# Calculated band gap on the k-point mesh and volume per atom for crystals of space group P31c

I calculated the band gap on the k-point mesh and volume per atom of 8 crystals of space group P31c with PBE+U. The program used was VASP 6.6.1. The results are collected in the table. Gaps under 0.1 eV are given as zero. The calculations did not produce the mean atomic mass. It was worked out from the formula.

| crystal | gap on the k-point mesh (eV) | volume per atom (Å³) | mean atomic mass (u) |
|---|---|---|---|
| NiBi3O6 | 0.0 | 16.35 | 78.2 |
| CrAgPtF6 | 1.1 | 14.01 | 52.1 |
| VAgPdF6 | 0.8 | 14.08 | 42.1 |
| V3MnAg2O8 | 1.5 | 13.18 | 39.4 |
| V3MnCu2O8 | 0.4 | 11.12 | 33.1 |
| Na2Mn3SbO8 | 1.4 | 12.17 | 32.9 |
| Li2V3ZnO8 | 1.8 | 10.55 | 25.7 |
| Mg2V3O8 | 1.8 | 11.06 | 25.3 |

Most crystals with a larger volume per atom also show a higher mean atomic mass. This does not have to hold for every pair. One exception can be seen when VAgPdF6 is compared with CrAgPtF6. VAgPdF6 has the larger volume per atom, 14.08 Å³ against 14.01 Å³. But its mean atomic mass is lower, 42.1 u against 52.1 u. Among these crystals, the volume per atom is largest for NiBi3O6, with 16.35 Å³. It is smallest for Li2V3ZnO8, with 10.55 Å³.